**Calculated ionisation energy and band gap for a set of films with (110) faces**

The ionisation energy and band gap of 9 films with (110) faces were determined by r2SCAN+rVV10 calculations in VASP 6.6.1 and are presented below. The geometries used here were obtained from an earlier relaxation with PBE.

```
crystal,crystal structure,film,ionisation energy (eV),band gap (eV)
AlAs(110),zinc blende,16.2 Å,5.635,1.3
YScN2(110),P4/mmm,4.7 Å,3.029,0.8
Sn(110),diamond,"7.0 Å, H-capped",4.839,0.9
TiC(110),zinc blende,11.7 Å,3.705,0.3
NbN(110),I4_1md,7.2 Å,2.867,0.2
ScN(110),rock salt,16.0 Å,3.530,0.4
SiO2(110),C222_1,13.2 Å,6.775,2.1
C(110),diamond,"3.8 Å, H-capped",3.962,3.2
RbKAu2(110),Heusler,5.8 Å,3.660,1.4
```

With some exceptions, the crystals with a higher ionisation energy also show a larger band gap. One departure from the trend concerns AlAs(110) and C(110): the ionisation energy of AlAs(110) is higher (5.635 eV versus 3.962 eV), yet its band gap (1.3 eV) is smaller than that of C(110) (3.2 eV).